This entry collects maximum atomic spin moment, density of states near the Fermi level and distance to the site's neighbours of 7 point defects in crystals that contain vanadium. We calculated everything with r2SCAN+D3(BJ), using VASP.

| crystal | crystal structure | defect | max. spin moment of an atom (μB) | DOS within 0.4 eV of the Fermi level (states/eV per atom) | mean distance to neighbours (Å) |
|---|---|---|---|---|---|
| VWSe2S2 | P3m1 | 12.5% P | 1.10 | 0.17 | 2.32 |
| VS2 | P6_3/mmc | Ta-doped, cell of 24 atoms | 1.14 | 0.23 | 2.42 |
| ZrVSe2S2 | P-3m1 | 12.5% As | 1.39 | 0.35 | 2.50 |
| VMoS4 | P-6m2 | Sb-doped, cell of 24 atoms | 1.27 | 0.13 | 2.50 |
| VSnSe2S2 | P-3m1 | Sb-doped, cell of 24 atoms | 1.43 | 0.40 | 2.58 |
| VWTe2S2 | P-6m2 | Sb-doped, cell of 24 atoms | 1.30 | 0.42 | 2.60 |
| VMoTe3Se | P3m1 | Sb-doped, cell of 24 atoms | 1.25 | 0.46 | 2.74 |

In most cases the crystal with the larger distance to the site's neighbours also has the higher density of states near the Fermi level. Compare Sb-doped VMoS4 with Ta-doped VS2: distance to the site's neighbours is 2.50 Å and 2.42 Å, density of states near the Fermi level is 0.13 states/eV per atom and 0.23 states/eV per atom. So Sb-doped VMoS4 has the larger distance to the site's neighbours but the lower density of states near the Fermi level. The distance to the site's neighbours of Sb-doped VMoTe3Se is largest in the table at 2.74 Å, while that of VWSe2S2 with 12.5% P is smallest at 2.32 Å.